This covers 7 crystals that contain nickel. The transverse speed of sound, maximum zone-centre phonon frequency without LO shift and bulk modulus in the table were all obtained from PET-OMat-S calculations in UPET 0.3.1.

| crystal | structure | transverse speed of sound (km/s) | max. phonon at Γ, no LO shift (cm⁻¹) | bulk modulus (GPa) |
|---|---|---|---|---|
| NiPdBiSb | P3m1 | 1.65 | 204 | 90.42 |
| Ni2Mo | P6_3/mmc | 3.28 | 417 | 231.55 |
| NiAgRh2 | I4/mmm | 2.37 | 232 | 172.88 |
| Al2NiAgRu | I4mm | 2.99 | 335 | 141.77 |
| In2Ni2Au | P3m1 | 1.77 | 222 | 104.97 |
| Al3Ni2Ag | P4/mmm | 2.89 | 337 | 130.78 |
| Ti4Ni4Si3Ge | Pm | 3.73 | 412 | 163.54 |

- Broadly, the crystals with a higher maximum zone-centre phonon frequency without LO shift are the ones with a higher bulk modulus, though there are exceptions.
- Al3Ni2Ag doesn't fit that tendency. Its maximum zone-centre phonon frequency without LO shift is higher than that of NiAgRh2 (337 cm⁻¹ against 232 cm⁻¹), yet its bulk modulus is lower (130.78 GPa against 172.88 GPa).
- The highest bulk modulus here belongs to Ni2Mo, at 231.55 GPa. The lowest bulk modulus belongs to NiPdBiSb, at 90.42 GPa.
- Ni2Mo and Ti4Ni4Si3Ge have nearly the same maximum zone-centre phonon frequency without LO shift (417 cm⁻¹ and 412 cm⁻¹), but clearly different values of bulk modulus: 231.55 GPa and 163.54 GPa.